Crystals that contain zinc: formation energy, mean nearest-neighbour distance and Poisson's ratio

We look at 8 crystals that contain zinc. Their formation energy, mean nearest-neighbour distance and Poisson's ratio were calculated with MACE-MPA-0+D3(BJ). The code was MACE.

| crystal | structure | formation energy (eV/atom) | mean nearest-neighbour distance (Å) | Poisson's ratio |
|---|---|---|---|---|
| ZnBeHgTe3 | Cm | −0.232 | 2.54 | 0.331 |
| Zn2BrN | Pnma | −0.492 | 2.07 | 0.336 |
| Mg2ZnCdSe2S2 | C2/m | −0.983 | 2.61 | 0.268 |
| MgZnI2Br2 | Pmm2 | −1.240 | 2.55 | 0.264 |
| ZnCdCl4 | C2/m | −1.276 | 2.51 | 0.310 |
| ZnCdSiO4 | Pmma | −1.889 | 1.88 | 0.343 |
| Mg2Zn4Ga3InO12 | Pm | −1.928 | 1.97 | 0.373 |
| ScZn2Ga3O8 | R-3m | −2.249 | 2.01 | 0.322 |

The highest Poisson's ratio in the table belongs to Mg2Zn4Ga3InO12. The lowest belongs to MgZnI2Br2. Mean nearest-neighbour distance and Poisson's ratio tend to move in opposite directions. Where the mean nearest-neighbour distance is larger, the Poisson's ratio is usually lower. The tendency does not hold for ZnBeHgTe3 and ZnCdCl4. The mean nearest-neighbour distance is 2.54 Å for ZnBeHgTe3 and 2.51 Å for ZnCdCl4. The Poisson's ratio is 0.331 for ZnBeHgTe3 and 0.310 for ZnCdCl4, so higher for ZnBeHgTe3. The mean nearest-neighbour distance of ZnBeHgTe3 is 2.54 Å. For MgZnI2Br2, it is 2.55 Å, nearly the same. But the Poisson's ratio values are 0.331 and 0.264.